# Crystals of space group Imm2: calculated longitudinal speed of sound, estimated Vickers hardness, minimum optical phonon frequency and bulk modulus

Below are calculated values of the longitudinal speed of sound, estimated Vickers hardness, minimum optical phonon frequency and bulk modulus for 11 crystals of space group Imm2. The method is PET-OMat-S, and the program is UPET 0.3.1.

| crystal | longitudinal speed of sound (km/s) | estimated Vickers hardness (GPa) | min. optical phonon at Γ (cm⁻¹) | bulk modulus (GPa) |
|---|---|---|---|---|
| GeSn5C4 | 5.22 | 9.24 | 65 | 92.6 |
| Si9Sn | 7.25 | 7.99 | 76 | 79.0 |
| Al3AsP2 | 6.99 | 6.65 | 109 | 77.0 |
| SiGe8C | 5.22 | 7.39 | 62 | 69.8 |
| Si7Ge3Sn4 | 5.09 | 5.53 | 38 | 59.9 |
| In2BSbAs2 | 4.23 | 4.92 | 52 | 56.9 |
| GaIn4As2P3 | 4.48 | 4.65 | 46 | 56.2 |
| AlGa2SbAs2 | 4.60 | 5.06 | 61 | 54.8 |
| AlIn2SbP2 | 4.56 | 4.30 | 54 | 54.4 |
| Ga2InSbAs2 | 4.06 | 4.24 | 50 | 49.4 |
| Ga2In3Sb4As | 3.60 | 3.26 | 33 | 40.6 |

The minimum optical phonon frequency of Al3AsP2 is 109 cm⁻¹, the highest in the table. The minimum optical phonon frequency of Ga2In3Sb4As is 33 cm⁻¹, the lowest. Crystals with a higher longitudinal speed of sound mostly have a higher minimum optical phonon frequency as well. There are exceptions. Compare Si7Ge3Sn4 with In2BSbAs2. The longitudinal speed of sound is higher for Si7Ge3Sn4 (5.09 km/s) than for In2BSbAs2 (4.23 km/s). Still, the minimum optical phonon frequency of Si7Ge3Sn4 is lower, at 38 cm⁻¹ against 52 cm⁻¹. The mean minimum optical phonon frequency is 75 cm⁻¹ for the 3 crystals that contain aluminium. It is 53 cm⁻¹ for the remaining crystals.